Using VASP 6.6.1 at the PBEsol level, we obtain the maximum gap near the Fermi level, distance to the site's neighbours, maximum atomic spin moment and change in volume per atom for 13 point defects in crystals that contain gallium. The table below summarizes them.

| crystal | crystal structure | defect | max. gap near the Fermi level (eV) | mean distance to neighbours (Å) | max. spin moment of an atom (μB) | change in volume (%) |
|---|---|---|---|---|---|---|
| Sc2AlGaO6 | R3 | Zr-doped, cell of 40 atoms | 4.229 | 2.1259 | 0.249 | 1.0 |
| ScGaO3 | R3c | Zn-doped, cell of 40 atoms | 3.495 | 2.0969 | 0.109 | -0.5 |
| Al5GaN6 | R3 | 4.17% C | 3.063 | 1.9661 | 0.276 | 0.7 |
| Al5Ga3N8 | P3m1 | 4.17% C | 2.483 | 1.9604 | 0.265 | 0.8 |
| ScGa2InO6 | P-3m1 | Zn-doped, cell of 30 atoms | 1.974 | 1.9810 | 0.195 | 0.5 |
| AlGaO3 | R32 | Pb-doped, cell of 40 atoms | 1.902 | 2.2663 | 0.247 | 3.6 |
| Sc2GaInO6 | R3 | Pb-doped, cell of 40 atoms | 1.588 | 2.3075 | 0.237 | 3.2 |
| Al3Ga5N8 | P3m1 | 11.1% Mn | 1.109 | 1.9637 | 3.406 | 0.4 |
| Ga2O3 | C2/m | 8.33% N | 1.008 | 1.9301 | 0.559 | 1.1 |
| Ga3AlN4 | Pm | Mn-doped, cell of 32 atoms | 0.850 | 1.9606 | 3.422 | 0.6 |
| ZnGa2O4 | spinel | Mn-doped, cell of 28 atoms | 0.738 | 2.0088 | 4.357 | 0.8 |
| GaInO3 | R32 | N-doped, cell of 40 atoms | 0.526 | 1.9773 | 0.501 | 0.4 |
| Y2GaN3 | P3m1 | C-doped, cell of 24 atoms | 0.516 | 2.3042 | 0.286 | 0.8 |

Crystals with a larger maximum atomic spin moment mostly have a smaller maximum gap near the Fermi level. Al5GaN6 with 4.17% C and Pb-doped Sc2GaInO6 depart from the trend. With a maximum atomic spin moment of 0.276 μB, Al5GaN6 with 4.17% C exceeds Pb-doped Sc2GaInO6 (0.237 μB), yet the maximum gap near the Fermi level of Al5GaN6 with 4.17% C, 3.063 eV, is larger than that of Pb-doped Sc2GaInO6, 1.588 eV. The maximum atomic spin moment spans a range from 0.109 μB for Zn-doped ScGaO3 to 4.357 μB for Mn-doped ZnGa2O4.